# Data on films that contain tantalum: density of states near the Fermi level, surface energy and work function

The table below gives the density of states near the Fermi level, surface energy and work function of 20 films that contain tantalum, calculated with PBE in GPAW 26.7.0.

\begin{tabular}{lrrrrr}
\hline
crystal & crystal structure & film & DOS within 0.2 eV of the Fermi level (states/eV per atom) & surface energy (J/m²) & work function (eV) \\
\hline
Ta2WMoSi8(010) & Cmm2 & 8.0 Å & 0.49 & 2.08 & 4.29 \\
TaW(100) & Cmmm & 4.9 Å & 1.34 & 3.42 & 3.73 \\
TiTaNbC3(010) & Imm2 & 4.4 Å & 0.44 & 1.74 & 3.45 \\
HfTa2C3(10-10) & P-3m1 & 5.5 Å & 0.54 & 3.72 & 4.53 \\
TaNbC(11-20) & P3m1 & 7.8 Å & 0.64 & 3.23 & 3.49 \\
TaV4(110) & C2/m & 4.1 Å & 2.00 & 2.59 & 4.17 \\
TiTa(010) & Cmmm & 18.6 Å & 1.79 & 2.05 & 4.51 \\
ZrTa2C3(10-10) & P-3m1 & 11.1 Å & 0.29 & 3.57 & 4.41 \\
TaNb3(110) & Fm-3m & 11.7 Å & 1.45 & 2.18 & 4.57 \\
HfTa2O6(10-10) & P-3m1 & 12.6 Å & 0.38 & 0.51 & 3.13 \\
TaSiC2(11-20) & R3m & 9.6 Å & 0.25 & 1.80 & 4.00 \\
Ta2AsP(11-20) & P-6m2 & 8.4 Å & 0.46 & 2.21 & 4.30 \\
TiTaAl3Ag(010) & Amm2 & 6.0 Å & 0.62 & 1.70 & 4.18 \\
TaC(11-20) & WC type & 9.2 Å & 0.55 & 2.52 & 4.11 \\
HfTaSi(010) & Amm2 & 5.3 Å & 0.66 & 2.11 & 3.90 \\
TaNiSi2(100) & Pmn2\_1 & 4.1 Å & 0.58 & 1.24 & 4.37 \\
Ta2NbN3(10-10) & P-62m & 4.4 Å & 1.01 & 3.17 & 4.21 \\
TiTa2Si6(001) & C222 & 6.6 Å & 0.98 & 2.35 & 4.14 \\
TaGe2(0001) & P6\_222 & 11.3 Å & 0.71 & 1.73 & 4.35 \\
TaMoN2(11-20) & P6\_3/mmc & 4.4 Å & 0.81 & 2.68 & 3.95 \\
\hline
\end{tabular}

The values of density of states near the Fermi level span the interval between TaSiC2(11-20), with 0.25 states/eV per atom, and TaV4(110), with 2.00 states/eV per atom. Judged from this table, density of states near the Fermi level and surface energy are not related in any obvious manner. The 6 crystals that contain carbon have a mean density of states near the Fermi level of 0.45 states/eV per atom, against 0.95 states/eV per atom for the rest.